Calculated minimum optical phonon frequency, density, band gap and maximum zone-centre phonon frequency without LO shift of crystals that contain caesium

PBEsol calculations in VASP give the minimum optical phonon frequency, density, band gap and maximum zone-centre phonon frequency without LO shift of the 9 crystals that contain caesium listed here.

| crystal | structure | min. optical phonon at Γ (cm⁻¹) | density (g/cm³) | band gap (eV) | max. phonon at Γ, no LO shift (cm⁻¹) |
|---|---|---|---|---|---|
| CsRbO2 | Imm2 | 80.7 | 4.396 | 1.8 | 838 |
| Cs2MgS2O6 | R-3m | 80.5 | 4.096 | 4.8 | 918 |
| CsLiS | P4/nmm | 60.3 | 3.797 | 2.5 | 382 |
| Cs2PdBr6 | Fm-3m | 43.1 | 4.787 | 0.6 | 256 |
| CsAsF6 | R-3m | 39.3 | 3.751 | 5.3 | 669 |
| Cs2HgS2 | Pbam | 31.5 | 4.872 | 2.2 | 372 |
| Cs2K3CuTeO2 | P-4m2 | 23.1 | 3.498 | 0.8 | 615 |
| Cs2YCuBr6 | Fm-3m | 21.4 | 4.728 | 2.2 | 190 |
| Cs2TeI6 | Fm-3m | 12.7 | 4.903 | 1.1 | 162 |

The density is highest for Cs2TeI6 and lowest for Cs2K3CuTeO2, at 4.903 g/cm³ and 3.498 g/cm³. Density and maximum zone-centre phonon frequency without LO shift tend to move in opposite directions, a higher density mostly paired with a lower maximum zone-centre phonon frequency without LO shift.

Exceptions exist. For Cs2MgS2O6, the density is 4.096 g/cm³ and the maximum zone-centre phonon frequency without LO shift 918 cm⁻¹, for Cs2K3CuTeO2 they are 3.498 g/cm³ and 615 cm⁻¹, so the density of Cs2MgS2O6 is higher while its maximum zone-centre phonon frequency without LO shift is higher. Averaged over the 3 crystals that contain oxygen, the density is 3.997 g/cm³, against 4.473 g/cm³ for the others. Not all of these crystals need be makeable, and calculations of this kind cannot tell. Some exist only on paper.